## Band gap and minimum optical phonon frequency across crystals of space group R-3m

The table below lists band gap and minimum optical phonon frequency for 13 crystals of space group R-3m, all calculated with WC in SIESTA 5.4.2.

| crystal | band gap (eV) | min. optical phonon at Γ (cm⁻¹) |
|---|---|---|
| NiPdO2 | 0.0 | 141.8 |
| Sn2SeO3 | 1.5 | 57.7 |
| ZrTaSi2 | 0.0 | 144.1 |
| LaCuO2 | 2.4 | 114.5 |
| MgGa2P2 | 0.0 | 86.3 |
| K4CdBi2 | 0.5 | 15.9 |
| MgGa2As2 | 0.0 | 70.8 |
| Na4HgSb2 | 0.7 | 26.5 |
| MgHgO2 | 1.7 | 121.8 |
| YTlS2 | 1.4 | 57.8 |
| MgGa2Sb2 | 0.0 | 53.5 |
| Y4Se3 | 0.0 | 66.3 |
| InAgO2 | 0.2 | 75.1 |

ZrTaSi2 comes out with the highest minimum optical phonon frequency, 144.1 cm⁻¹. The lowest minimum optical phonon frequency belongs to K4CdBi2, at 15.9 cm⁻¹. In this table, minimum optical phonon frequency and band gap don't show any clear relation. The 5 crystals that contain oxygen have a mean minimum optical phonon frequency of 102.2 cm⁻¹. For the others the mean is 65.1 cm⁻¹. Swapping one element for the next one down its group lowers the minimum optical phonon frequency each time: MgGa2P2 86.3 cm⁻¹, MgGa2As2 70.8 cm⁻¹, MgGa2Sb2 53.5 cm⁻¹.